**Summary of density and volume per atom across crystals that contain copper**

Entries: 12 crystals that contain copper. Columns: density and volume per atom, as calculated with SevenNet-l3i5 in SevenNet 0.13.0. The mean atomic mass is not a calculated result. It follows from the formula.

| crystal | structure | density (g/cm³) | volume per atom (Å³) | mean atomic mass (u) |
|---|---|---|---|---|
| CuPtTe2 | P4/mmm | 9.96 | 21.424 | 128 |
| NiCu | WC type | 9.03 | 11.238 | 61 |
| Cu3AuSn4 | P2/m | 8.77 | 20.422 | 108 |
| Al2Cu3Rh3 | R-3m | 8.47 | 13.554 | 69 |
| MnCu7Sb4 | Amm2 | 8.17 | 16.715 | 82 |
| Al5CuW2 | P4/mmm | 7.98 | 14.734 | 71 |
| Ni2Cu2N | P4/mmm | 7.91 | 10.855 | 52 |
| CuI | wurtzite | 5.67 | 27.873 | 95 |
| MgZnCu | Imma | 5.50 | 15.418 | 51 |
| BeCu3O4 | P3m1 | 5.33 | 10.266 | 33 |
| La2YCu3O6 | C2/m | 5.18 | 17.463 | 54 |
| CuAgGeS3 | Cm | 4.54 | 20.755 | 57 |

In most cases a higher mean atomic mass comes with a larger volume per atom. NiCu and MgZnCu run against this: NiCu has the higher mean atomic mass (61 u against 51 u), yet its volume per atom is smaller, 11.238 Å³ against 15.418 Å³. Of all entries, CuI has the largest volume per atom at 27.873 Å³, while BeCu3O4 has the smallest at 10.266 Å³.